The table lists the band gaps of 10 crystals of three elements, calculated with LDA in Quantum ESPRESSO 7.5. The crystal structures were relaxed beforehand with r2SCAN. The mean atomic mass is not a calculated result. It follows directly from the chemical formula.

| crystal | band gap (eV) | mean atomic mass (u) |
|---|---|---|
| TiNbSi4 (C2/m) | 0.0 | 42.19 |
| Hf3VO8 (Cmmm) | 0.0 | 59.53 |
| KAlF4 (I-4m2) | 6.3 | 23.68 |
| ScAlO3 (R3m) | 3.9 | 23.99 |
| In3Ru2Pb (Pmma) | 0.0 | 125.63 |
| Al5GaP6 (P-4m2) | 1.4 | 32.54 |
| InCd2N (R-3m) | 0.0 | 88.41 |
| MgMoN2 (P6_3/mmc) | 0.8 | 37.07 |
| In2AsN (P-4m2) | 0.0 | 79.64 |
| B5Sb2P3 (R3m) | 0.3 | 39.05 |

Sorted by band gap, the crystals fall roughly into the reverse order by mean atomic mass. A larger band gap usually comes with a lower mean atomic mass. Among the 3 crystals that contain aluminium, the band gap averages 3.9 eV, and among the others it averages 0.2 eV.